### Crystals that contain hafnium: mean nearest-neighbour distance, Debye temperature, bulk modulus and shear modulus

The table lists the mean nearest-neighbour distance, Debye temperature, bulk modulus and shear modulus of 11 crystals that contain hafnium, calculated with PET-OMat-S in UPET.

```
crystal,mean nearest-neighbour distance (Å),elastic Debye temperature (K),bulk modulus (GPa),shear modulus (GPa)
Hf2Nb2AlN5 (I4/mmm),2.145,584,272.7,149.15
Hf2VC3 (P2_1/m),2.196,582,244.5,170.60
ZrHfC2 (P4/mmm),2.338,579,228.8,161.09
ZrHf4N5 (I4/mmm),2.259,480,251.9,133.87
Hf2W3Si10 (C2/m),2.619,467,171.7,107.75
HfTa4NbC4 (C2/m),2.198,443,238.5,130.99
LaHfN2 (P4/mmm),2.454,437,175.3,101.64
Ca2HfPtO6 (C2/m),2.117,430,140.1,66.32
HfCo4Ge6 (I-42m),2.364,377,135.5,67.14
Hf2NCl (P-6m2),2.424,350,124.7,77.19
Hf3GeO8 (C2),1.862,232,81.8,15.81
```

A higher shear modulus generally goes with a higher Debye temperature, although not in every case. Hf2NCl and Ca2HfPtO6 run against this tendency. Hf2NCl has the higher shear modulus of the two (77.19 GPa against 66.32 GPa), yet its Debye temperature is lower (350 K against 430 K). Across the table, the Debye temperature spans from 232 K for Hf3GeO8 up to 584 K for Hf2Nb2AlN5. The mean Debye temperature is 535 K among the 3 crystals that contain carbon and 420 K among the others.

Calculations of this kind do not show whether all of these crystals can be made. Some of them exist only on paper.